## Minimum direct gap, ionisation energy and electron affinity of films that contain phosphorus

So what we're looking at is minimum direct gap, ionisation energy and electron affinity for 10 films that contain phosphorus, all calculated with PBEsol+D3 in GPAW. We took the structures as relaxed with PBEsol and then ran the calculations on them.

| crystal | crystal structure | film | minimum direct gap (eV) | ionisation energy (eV) | electron affinity (eV) |
|---|---|---|---|---|---|
| Ga5As3P2(010) | Cm | 3.9 Å | 1.788 | 5.4 | 3.7 |
| Al4As3P(10-10) | – | 14 Å, P at the surface | 1.639 | 5.5 | 4.0 |
| ZnSnP2(110) | I-42d | 4.0 Å | 1.461 | 5.4 | 4.3 |
| BP(110) | zinc blende | 16.0 Å | 1.383 | 5.5 | 5.2 |
| Cd2PI(11-20) | P3m1 | 8.7 Å | 1.337 | 5.3 | 4.0 |
| AlGaPN(11-20) | P3m1 | 5.3 Å | 1.254 | 5.4 | 4.4 |
| AlGaAsP(010) | Pmc2_1 | 13.6 Å | 1.183 | 5.2 | 4.2 |
| Al2BAs2P(010) | – | 11 Å, P at the surface | 0.750 | 4.7 | 4.1 |
| Ga2InP3(11-20) | P3m1 | 5.9 Å | 0.685 | 5.4 | 4.9 |
| BPC2(110) | – | 11 Å, B at the surface | 0.402 | 5.1 | 4.7 |

There's a tendency here. Where the minimum direct gap is larger, the ionisation energy is usually higher as well. Not every crystal fits, though. Ga5As3P2(010) has a minimum direct gap of 1.788 eV against 1.383 eV for BP(110), but its ionisation energy, at 5.4 eV, is lower than the 5.5 eV of BP(110). For the ionisation energy, the 3 crystals that contain boron give a mean of 5.1 eV, and all the others a mean of 5.4 eV.